# Crystals of the CsCl type that contain magnesium and their Young's modulus, lattice parameter a and density of states near the Fermi level

Below, 6 crystals of the CsCl type that contain magnesium are compared by their Young's modulus, lattice parameter a and density of states near the Fermi level. Every entry is a calculated result, obtained with PBE in VASP 6.6.1.

| crystal | Young's modulus (GPa) | a (Å) | DOS within 0.2 eV of the Fermi level (states/eV per atom) |
|---|---|---|---|
| SrMg | 29.48 | 4.186 | 0.91 |
| LiMg | 42.02 | 3.429 | 0.41 |
| YMg | 54.50 | 3.800 | 1.26 |
| LuMg | 64.61 | 3.725 | 1.10 |
| MgSc | 73.87 | 3.597 | 1.24 |
| MgTi | 86.08 | 3.358 | 0.88 |

The Young's modulus ranges from 29.48 GPa for SrMg to 86.08 GPa for MgTi. The lattice parameter a and the Young's modulus tend to move in opposite directions. The tendency does not hold for LuMg and LiMg. Of the two, LuMg has the larger lattice parameter a, at 3.725 Å compared with 3.429 Å. Its Young's modulus, however, is higher: 64.61 GPa compared with 42.02 GPa.